This table covers mean nearest-neighbour distance and surface energy for 12 films with (100) faces that contain oxygen. The numbers come from calculations. They were run in UPET with PET-MAD-S 1.6.

```
crystal          crystal structure    film  mean nearest-neighbour distance (Å)  surface energy (J/m²)
Co3Pd2PtO6(100)               C2/m  19.0 Å                                 1.89                  2.655
IrWO4(100)                    Cmmm  13.2 Å                                 1.94                  2.039
MgSiO3(100)                   Pnma   9.9 Å                                 1.78                  1.568
HfO2(100)                   Pca2_1  10.4 Å                                 2.00                  1.524
TaBO4(100)                I4_1/amd   9.3 Å                                 1.56                  1.468
SiO2(100)                   rutile   4.2 Å                                 1.69                  1.226
Sr2MgB2O6(100)                C2/m   3.9 Å                                 1.65                  1.171
Ca4P2O(100)                 I4/mmm   6.8 Å                                 2.51                  1.140
YVO4(100)                 I4_1/amd  10.7 Å                                 1.80                  0.635
TiNbO4(100)                   Cmmm   6.7 Å                                 1.90                  0.616
LaYV2O8(100)                 I-4m2  10.9 Å                                 1.81                  0.551
Bi2TeO2(100)                I4/mmm   7.9 Å                                 2.34                  0.468
```

Compare the surface energy with the mean nearest-neighbour distance. No clear pattern appears.